## Calculated outward shift of the neighbours, defect formation energy and maximum shift of a host atom of point defects in crystals that contain antimony

Below, the outward shift of the neighbours, defect formation energy and maximum shift of a host atom are listed for 10 point defects in crystals that contain antimony. These values were obtained from calculations with PET-OMat-S in UPET 0.3.1.

| crystal | crystal structure | defect | mean outward shift of neighbours (Å) | defect formation energy (eV) | max. shift of a host atom (Å) |
|---|---|---|---|---|---|
| FeSb3 | Im-3 | Fe vacancy, cell of 31 atoms | 0.03 | 1.245 | 0.102 |
| MnNiSb | half-Heusler | Mn-on-Ni antisite, cell of 24 atoms | 0.00 | 1.247 | 0.025 |
| AlGaSbAs | Pm | As-on-Sb antisite (site 3 of 4), cell of 32 atoms | -0.12 | -0.351 | 0.165 |
| Al3Ga2Sb4P | R3m | Al vacancy (next to 4 Sb), cell of 29 atoms | -0.31 | 2.041 | 0.364 |
| CaHfAg2Sb4 | P4mm | Sb vacancy (next to 2 Ca, 2 Hf and 6 Sb), cell of 31 atoms | -0.05 | 0.425 | 0.168 |
| Ga5Sb2As3 | Cm | As vacancy (site 1 of 3), cell of 29 atoms | -0.09 | 2.833 | 0.657 |
| ScPtSb | half-Heusler | Sc-on-Sb antisite, cell of 24 atoms | -0.08 | 1.351 | 0.081 |
| Al3Ga2Sb4As | R3m | Ga vacancy (next to 4 Sb), cell of 29 atoms | -0.28 | 2.090 | 0.314 |
| InAlSb2 | P3m1 | Sb vacancy (next to 1 Al and 3 In), cell of 35 atoms | -0.27 | 2.036 | 0.538 |
| In5SbP4 | R3m | Sb-on-In antisite (site 5 of 5), cell of 30 atoms | 0.11 | 1.620 | 0.139 |

- The outward shift of the neighbours and the maximum shift of a host atom broadly run in opposite directions: the crystals with a larger outward shift of the neighbours mostly have a smaller maximum shift of a host atom.
- This does not hold for the As vacancy in Ga5Sb2As3 and the Ga vacancy in Al3Ga2Sb4As. The outward shift of the neighbours of the As vacancy in Ga5Sb2As3 is larger (-0.09 Å against -0.28 Å), but its maximum shift of a host atom is larger, at 0.657 Å against 0.314 Å.
- For the 4 crystals that contain gallium, the mean maximum shift of a host atom is 0.375 Å. For the remaining ones, it is 0.176 Å.

The defects are taken as neutral, and their energies refer to atoms exchanged with the pure elements.